**The formation energy and mean nearest-neighbour distance of crystals that contain magnesium**

The table below lists the formation energy and mean nearest-neighbour distance of 14 crystals that contain magnesium, all calculated with SevenNet-0 in SevenNet.

```
crystal,structure,formation energy (eV/atom),mean nearest-neighbour distance (Å)
YMg,CsCl type,-0.11,3.294
MgHf2Nb,Pmm2,0.20,2.989
MgTe,zinc blende,-0.90,2.819
MgCd3S4,P2_1/m,-0.73,2.690
Mg2TeSe,Pmn2_1,-1.06,2.657
MgGa2Te2Se2,C2,-0.66,2.540
MgZnSe2,R3m,-0.98,2.511
CaMgO2,Imma,-2.74,2.250
MgSnN2,P-6m2,-0.26,2.168
Mg3ZnCdO5,P2/m,-2.07,2.149
Mg2GaIn3O8,R-3m,-1.95,2.071
Mg3CdF8,Cmmm,-3.15,2.036
MgZnO2,I-42d,-2.06,1.997
MgO,Pm-3n,-2.59,1.996
```

No crystal here exceeds YMg in mean nearest-neighbour distance, which reaches 3.294 Å, and none falls below MgO, at 1.996 Å. Crystals with a higher formation energy tend to have a larger mean nearest-neighbour distance as well. The tendency does not hold everywhere. Compared with Mg2TeSe, MgSnN2 has a higher formation energy (-0.26 eV/atom against -1.06 eV/atom) but a smaller mean nearest-neighbour distance (2.168 Å against 2.657 Å).